Calculations with PBEsol in VASP 6.6.1 gave the lattice parameter a, Fermi velocity and formation energy of 18 crystals with the Heusler structure, which are listed in the table. Mean atomic masses were taken from the formulas, not from the calculations.

```json
[
  {"crystal": "Li2CuAs", "mean atomic mass (u)": 38, "a (Å)": 5.93, "mean Fermi velocity (×10⁵ m/s)": 5.81, "formation energy (eV/atom)": -0.32},
  {"crystal": "MgScAu2", "mean atomic mass (u)": 116, "a (Å)": 6.60, "mean Fermi velocity (×10⁵ m/s)": 7.39, "formation energy (eV/atom)": -0.77},
  {"crystal": "TbGaCd2", "mean atomic mass (u)": 113, "a (Å)": 7.00, "mean Fermi velocity (×10⁵ m/s)": 1.37, "formation energy (eV/atom)": -0.23},
  {"crystal": "MgZnAg2", "mean atomic mass (u)": 76, "a (Å)": 6.38, "mean Fermi velocity (×10⁵ m/s)": 13.42, "formation energy (eV/atom)": -0.17},
  {"crystal": "LiAg2Bi", "mean atomic mass (u)": 108, "a (Å)": 6.80, "mean Fermi velocity (×10⁵ m/s)": 7.76, "formation energy (eV/atom)": -0.13},
  {"crystal": "FePd2Rh", "mean atomic mass (u)": 93, "a (Å)": 6.06, "mean Fermi velocity (×10⁵ m/s)": 2.56, "formation energy (eV/atom)": 0.20},
  {"crystal": "LiTiPt2", "mean atomic mass (u)": 111, "a (Å)": 6.08, "mean Fermi velocity (×10⁵ m/s)": 4.93, "formation energy (eV/atom)": -0.80},
  {"crystal": "MnCoSn2", "mean atomic mass (u)": 88, "a (Å)": 6.31, "mean Fermi velocity (×10⁵ m/s)": 2.16, "formation energy (eV/atom)": 0.21},
  {"crystal": "BeCo2Ge", "mean atomic mass (u)": 50, "a (Å)": 5.43, "mean Fermi velocity (×10⁵ m/s)": 2.93, "formation energy (eV/atom)": -0.38},
  {"crystal": "TaNbSi2", "mean atomic mass (u)": 83, "a (Å)": 6.25, "mean Fermi velocity (×10⁵ m/s)": 4.81, "formation energy (eV/atom)": -0.21},
  {"crystal": "ZnCo2As", "mean atomic mass (u)": 65, "a (Å)": 5.71, "mean Fermi velocity (×10⁵ m/s)": 4.15, "formation energy (eV/atom)": -0.08},
  {"crystal": "Ta2CdMo", "mean atomic mass (u)": 143, "a (Å)": 6.53, "mean Fermi velocity (×10⁵ m/s)": 2.44, "formation energy (eV/atom)": 0.28},
  {"crystal": "AlFeCo2", "mean atomic mass (u)": 50, "a (Å)": 5.62, "mean Fermi velocity (×10⁵ m/s)": 5.94, "formation energy (eV/atom)": -0.35},
  {"crystal": "Ta2CoMo", "mean atomic mass (u)": 129, "a (Å)": 6.24, "mean Fermi velocity (×10⁵ m/s)": 3.44, "formation energy (eV/atom)": -0.13},
  {"crystal": "CoNi2Rh", "mean atomic mass (u)": 70, "a (Å)": 5.68, "mean Fermi velocity (×10⁵ m/s)": 1.80, "formation energy (eV/atom)": 0.19},
  {"crystal": "AgAu2Sn", "mean atomic mass (u)": 155, "a (Å)": 6.68, "mean Fermi velocity (×10⁵ m/s)": 9.46, "formation energy (eV/atom)": -0.08},
  {"crystal": "TiZn2Ni", "mean atomic mass (u)": 59, "a (Å)": 5.92, "mean Fermi velocity (×10⁵ m/s)": 2.87, "formation energy (eV/atom)": -0.24},
  {"crystal": "YbInAu2", "mean atomic mass (u)": 170, "a (Å)": 6.83, "mean Fermi velocity (×10⁵ m/s)": 9.88, "formation energy (eV/atom)": -0.74}
]
```

In most pairs of crystals, the one with the higher mean atomic mass also had the larger lattice parameter a. LiTiPt2 and MgZnAg2 did not fit this. The mean atomic mass of LiTiPt2 was higher (111 u against 76 u), but its lattice parameter a, 6.08 Å, was smaller than the 6.38 Å of MgZnAg2.

Another exception was found for Ta2CoMo, which had a higher mean atomic mass than LiAg2Bi (129 u and 108 u) but a lattice parameter a that was smaller (6.24 Å and 6.80 Å). Averaged over the 6 crystals that contain cobalt, the lattice parameter a was 5.83 Å. For the remaining crystals the mean was 6.42 Å.